The table lists 16 crystals of four elements with their formation energy and maximum atomic spin moment, calculated with PBE in VASP.

```
crystal       structure  formation energy (eV/atom)  max. spin moment of an atom (μB)
Cs6Ba3FeSb4    P6_3/mmc                       −0.39                              2.84
ZrTiCo2O6            R3                       −2.16                              2.58
VFe2PtSb8          P2/m                       −0.12                              1.92
Sc2CoSiN4         P-6m2                       −0.70                              1.25
La2MnCoSi2        P-4m2                       −0.59                              0.98
Cs4Ni6AuPb2        R-3m                        0.30                              0.62
Co5Ru3Si2Ge2       Pmm2                       −0.13                              0.39
VCd2Ni5C2        P4/mbm                        0.29                              0.25
Ba2VAsO6         P4/mmm                       −2.23                              0.18
Lu12MnFe2Pb2     I4/mmm                       −0.21                              0.04
V4Ni4Si5B2       I4/mmm                       −0.34                              0.00
Ca5Al4NiP5         P3m1                       −0.72                              0.00
Ta3Al2FeC         Fd-3m                       −0.54                              0.00
Zr6Hf3V4Co     P6_3/mmc                       −0.04                              0.00
NbNiAsP            Pnma                       −0.57                              0.00
La3Ni2Pd5As4       C2/m                       −0.86                              0.00
```

Of the crystals listed, 6 contain nickel. Their mean maximum atomic spin moment is 0.14 μB, compared with 1.02 μB for the others. The maximum atomic spin moment and the formation energy vary here without a clear connection. Some of the crystals here exist only on paper. Calculations of this type do not decide whether they can be made.